Here we turn to 10 crystals of space group P-62m. Their volume per atom, density and formation energy, as listed in the table, come from calculations with PET-OMAD-S performed in UPET 0.3.1. Strictly speaking, the mean atomic mass is not an outcome of the calculations but a consequence of the composition given by the formula.

```
crystal     volume per atom (Å³)  mean atomic mass (u)  density (g/cm³)  formation energy (eV/atom)
LuAgSn                    21.944                 133.8            10.13                     −0.5385
Na5AgTe3                  32.094                  67.3             3.48                     −0.6268
YGaGe                     20.185                  77.1             6.34                     −0.5898
YGaPb                     24.133                 121.9             8.39                     −0.4422
Mg6Te3Se2S                22.534                  59.9             4.41                     −1.0349
ZrNb2N3                   10.840                  53.2             8.15                     −1.5428
ScAuSi                    16.968                  90.0             8.81                     −0.8385
TiPdGe                    15.230                  75.6             8.25                     −0.7564
Ti6Si2B                   14.279                  39.4             4.58                     −0.6950
YGaSn                     22.701                  92.4             6.76                     −0.5949
```

Where the formation energy is higher, the mean atomic mass is usually higher too. The tendency is not without exceptions. Thus Na5AgTe3 has a higher formation energy than ScAuSi (−0.6268 eV/atom against −0.8385 eV/atom), yet its mean atomic mass is lower: 67.3 u compared with 90.0 u.